**Calculated transverse speed of sound and maximum zone-centre phonon frequency without LO shift of crystals of space group Cmcm that contain oxygen**

Listed here are 16 crystals of space group Cmcm that contain oxygen together with their transverse speed of sound and maximum zone-centre phonon frequency without LO shift. All values were obtained from PBEsol calculations carried out in VASP.

| crystal | transverse speed of sound (km/s) | max. phonon at Γ, no LO shift (cm⁻¹) |
|---|---|---|
| Li4SiO4 | 4.77 | 922.2 |
| VAlO4 | 4.39 | 978.7 |
| ScVO4 | 3.69 | 936.3 |
| VGaO4 | 3.61 | 950.9 |
| TaSbO5 | 3.43 | 966.1 |
| MgMoO4 | 3.24 | 951.0 |
| MgHf2O5 | 3.01 | 741.3 |
| VInO4 | 2.98 | 932.7 |
| Li2SeO4 | 2.73 | 878.4 |
| MgWO4 | 2.69 | 975.5 |
| MgTeO4 | 2.69 | 833.5 |
| Na2SnO3 | 2.61 | 674.7 |
| BaSO4 | 2.10 | 1077.2 |
| Ag2SiO3 | 2.00 | 1076.8 |
| CsLiO | 1.17 | 814.9 |
| CsAgO | 0.93 | 520.1 |

At 4.77 km/s, Li4SiO4 has the highest transverse speed of sound in the table, and CsAgO, at 0.93 km/s, has the lowest. Knowing the maximum zone-centre phonon frequency without LO shift of a crystal in this table gives little indication of its transverse speed of sound. A similar maximum zone-centre phonon frequency without LO shift, 922.2 cm⁻¹ for Li4SiO4 and 932.7 cm⁻¹ for VInO4, does not imply a similar transverse speed of sound here, since the values are 4.77 km/s and 2.98 km/s.